For 13 single layers, the band gap and effective electron mass below were calculated with WC in FLEUR. The structures were relaxed beforehand with PBE.

```
crystal  band gap (eV)  electron mass (mₑ)
AuCl               2.2               3.027
HfO2               4.7               1.433
MnI2               1.1               0.951
MoSe2              1.5               0.527
CdI2               2.4               0.493
InCl               2.7               0.339
WSe2               1.5               0.335
HfSe2              0.6               0.320
InBr               2.3               0.277
SnI2               2.0               0.266
InI                2.1               0.233
GeI2               2.0               0.231
Ga2SeS             2.0               0.186
```

Band gap and effective electron mass show no clear relation in this table. AuCl has the largest effective electron mass in the table (3.027 mₑ), and Ga2SeS has the smallest (0.186 mₑ).